### Crystals that contain scandium: band gap and effective hole mass from calculation

Using VASP at the SCAN level, the band gap and effective hole mass were worked out for 7 crystals that contain scandium, as the table shows. All crystal structures had been relaxed beforehand using PBEsol. The average atomic mass came from the formula alone, not from the calculations.

```
crystal	structure	band gap (eV)	hole mass (mₑ)	mean atomic mass (u)
ScIn3B2N6	Cm	0.71	0.360	41.3
YScN2	R-3m	0.37	0.368	40.5
Sc3GaIn3N7	R3m	1.03	0.483	46.2
Y2ScGaN4	R3m	0.97	0.636	43.6
ScGaN2	R-3m	1.23	0.650	35.7
La3YSc4O12	Im-3m	3.12	0.729	43.9
ScBN2	P3m1	2.29	1.026	20.9
```

No crystal in the table exceeded the effective hole mass of ScBN2, which came to 1.026 mₑ, and none fell below the 0.360 mₑ of ScIn3B2N6. Where the band gap was larger, the effective hole mass was usually larger too. Not every pair followed this tendency. ScIn3B2N6 had the larger band gap (0.71 eV against 0.37 eV for YScN2), yet its effective hole mass was smaller: 0.360 mₑ against 0.368 mₑ.